We calculated refractive index and Debye temperature for 11 crystals of space group C2 that contain oxygen with PBEsol, using the unnamed code, and put the results in the table below.

| crystal | long-wavelength refractive index | elastic Debye temperature (K) |
|---|---|---|
| Ga3AsP2O12 | 1.70 | 357.3 |
| NaLi3Nb4O12 | 2.04 | 402.8 |
| Y2TaNbO8 | 2.19 | 480.3 |
| Y2ScCu2AgO6 | 2.33 | 364.3 |
| Y2ScCuAg2O6 | 2.33 | 344.5 |
| TiSi2GeO8 | 1.63 | 375.2 |
| Lu4SO5 | 2.20 | 301.3 |
| Ti2SiGeO8 | 1.64 | 329.1 |
| SiGeSn2O8 | 1.76 | 234.6 |
| Ga3As2PO12 | 1.74 | 330.3 |
| Si3SnO8 | 1.59 | 359.8 |

The range of Debye temperature runs from 234.6 K for SiGeSn2O8 up to 480.3 K for Y2TaNbO8. If you try to line up Debye temperature against refractive index here, no pattern really shows up. Y2ScCu2AgO6 and Si3SnO8 have nearly the same Debye temperature, 364.3 K and 359.8 K, but their refractive index differs clearly: 2.33 against 1.59.